### Computed Fermi velocity and density of states near the Fermi level of crystals of two elements

We calculated Fermi velocity and density of states near the Fermi level for 7 crystals of two elements with PW91 in PySCF, and the results are collected in the table below. The crystal structures had been relaxed beforehand with r2SCAN. The mean atomic mass column is worked out from the formula and is not an output of the calculations.

| crystal | structure | mean Fermi velocity (×10⁵ m/s) | mean atomic mass (u) | DOS within 0.2 eV of the Fermi level (states/eV per atom) |
|---|---|---|---|---|
| TiH2 | I4/mmm | 2.374 | 16.63 | 0.39 |
| LiAg | CsCl type | 10.312 | 57.41 | 0.29 |
| TaRu | CsCl type | 3.305 | 141.01 | 1.44 |
| NbRu | CsCl type | 3.428 | 96.99 | 1.46 |
| AlRu | CsCl type | 5.912 | 64.03 | 0.74 |
| TiH2 | fluorite | 1.922 | 16.63 | 0.59 |
| VB2 | P6/mmm | 4.900 | 24.19 | 0.41 |

In most cases a higher mean atomic mass goes along with a higher density of states near the Fermi level. The trend breaks for LiAg and TiH2 (fluorite). With 57.41 u against 16.63 u, the mean atomic mass of LiAg is higher, while its density of states near the Fermi level of 0.29 states/eV per atom is lower than the 0.59 states/eV per atom of TiH2 (fluorite). If we split the table, the 3 crystals that contain ruthenium come to 1.21 states/eV per atom on average for density of states near the Fermi level, and the remaining ones to 0.42 states/eV per atom. Of all the crystals listed, NbRu has the highest density of states near the Fermi level (1.46 states/eV per atom) and LiAg the lowest (0.29 states/eV per atom).